## Computed transverse speed of sound and bulk modulus for crystals that contain nitrogen

This memo covers 8 crystals that contain nitrogen. Their transverse speed of sound and bulk modulus come from PET-OMAD-S calculations run in UPET 0.3.1 and are given in the table that follows. The calculations cover structures regardless of whether they can be made. Some of these crystals exist only on paper.

\begin{tabular}{lrr}
\hline
crystal & transverse speed of sound (km/s) & bulk modulus (GPa) \\
\hline
MgZn2N2 (P-3m1) & 3.3 & 137.86 \\
Sc2AlIn2N5 (R-3m) & 4.3 & 194.85 \\
AlIn5Sb4AsN (Pm) & 1.9 & 49.33 \\
HfN (rock salt) & 3.4 & 263.69 \\
Ga3AsPN (P3m1) & 2.9 & 88.54 \\
La3InN (Pm-3m) & 2.1 & 66.33 \\
ZrHf2CN2 (P3m1) & 3.7 & 239.30 \\
ZrHf3Ti2N6 (Pm) & 3.8 & 245.04 \\
\hline
\end{tabular}

The highest transverse speed of sound in the table belongs to Sc2AlIn2N5, and the lowest transverse speed of sound belongs to AlIn5Sb4AsN. In most rows, a higher bulk modulus is paired with a higher transverse speed of sound. Treat this as a tendency, not a rule. A counterexample: HfN (bulk modulus 263.69 GPa, transverse speed of sound 3.4 km/s) and Sc2AlIn2N5 (bulk modulus 194.85 GPa, transverse speed of sound 4.3 km/s). The bulk modulus of HfN is higher, yet its transverse speed of sound is lower. Splitting the table by whether the crystals contain hafnium gives a mean transverse speed of sound of 3.6 km/s for those 3 crystals and 2.9 km/s for the rest.